Minimum direct gap and mean nearest-neighbour distance of films that contain yttrium

The minimum direct gap and mean nearest-neighbour distance shown below were computed for 10 films that contain yttrium using PBE in CP2K.

| crystal | crystal structure | film | minimum direct gap (eV) | mean nearest-neighbour distance (Å) |
|---|---|---|---|---|
| YCuO2(11-20) | R-3m | 7.0 Å | 2.29 | 1.915 |
| LaLu2YO6(11-20) | – | 8 Å, Y at the surface | 2.82 | 2.167 |
| YPbPS(110) | P4/mmm | 5.8 Å | 0.64 | 2.753 |
| YAl2GaO6(0001) | – | 9 Å, Y at the surface | 1.68 | 1.899 |
| YTaO4(100) | I-4m2 | 8.0 Å | 4.10 | 1.969 |
| KYC4(010) | C2/m | 3.9 Å | 3.13 | 1.741 |
| LuYO3(11-20) | P3m1 | 5.4 Å | 2.44 | 2.128 |
| YPbPSe(110) | P4/mmm | 11.8 Å | 0.26 | 2.843 |
| Y2Te2O(11-20) | P-6m2 | 4.0 Å | 0.81 | 2.607 |
| Y2Si2O7(110) | C2/m | 16.1 Å | 4.28 | 1.751 |

Crystals with a larger mean nearest-neighbour distance tend to have a smaller minimum direct gap. An example of an exception is provided by LaLu2YO6(11-20) and YAl2GaO6(0001). The mean nearest-neighbour distance is larger for LaLu2YO6(11-20) (2.167 Å) than for YAl2GaO6(0001) (1.899 Å), but the minimum direct gap is larger for LaLu2YO6(11-20), at 2.82 eV against 1.68 eV.